# Calculated maximum zone-centre phonon frequency without LO shift and density of crystals of two elements

Listed here are maximum zone-centre phonon frequency without LO shift and density for 15 crystals of two elements. They were obtained from calculations with SIESTA 5.4.2 at the vdW-DF-C09 level. The mean atomic mass is not a calculated quantity. It follows directly from the chemical formula.

```
crystal     structure  max. phonon at Γ, no LO shift (cm⁻¹)  density (g/cm³)  mean atomic mass (u)
MgO         rock salt                                391.81             3.51                  20.2
Li2Sn    antifluorite                                305.20             3.14                  44.2
BaAl4          I4/mmm                                350.41             3.50                  49.1
SiGe        NiAs type                                243.74             4.56                  50.4
Si3Sn            P3m1                                461.60             3.54                  50.7
Ge3C             P3m1                                602.35             5.43                  57.5
InN          wurtzite                                543.18             6.69                  64.4
MnBr2          rutile                                202.55             4.67                  71.6
SrBr2          rutile                                168.03             3.72                  82.5
CaTe        NiAs type                                262.91             4.43                  83.8
HgCl2            R-3m                                230.14             6.10                  90.5
Cu2Ir       CdI2 type                                256.12            14.07                 106.4
CdSb2          Pna2_1                                196.62             5.62                 118.6
WTe2         P6_3/mmc                                247.85             9.67                 146.3
SnBi        rock salt                                 77.11             8.69                 163.8
```

Of the crystals listed, Cu2Ir has the highest density, at 14.07 g/cm³, and Li2Sn the lowest, at 3.14 g/cm³. There is a tendency for the density to be higher in crystals whose mean atomic mass is higher, with some exceptions. The tendency does not hold for SrBr2 compared with Ge3C. With a higher mean atomic mass (82.5 u, against 57.5 u for Ge3C), SrBr2 has a lower density, 3.72 g/cm³ against 5.43 g/cm³. Despite its heavier atoms, SrBr2 has the lower density. Its atoms take up more room (36.802 Å³ against 17.584 Å³ for Ge3C), and density is mean atomic mass divided by volume per atom. One more exception is given by CaTe and InN. Although the mean atomic mass of CaTe is higher (83.8 u compared with 64.4 u), the density of CaTe is lower (4.43 g/cm³ compared with 6.69 g/cm³). The lower density of CaTe compared with InN comes from the volume per atom: 31.418 Å³ for CaTe, 15.990 Å³ for InN. This more than offsets the heavier atoms of CaTe.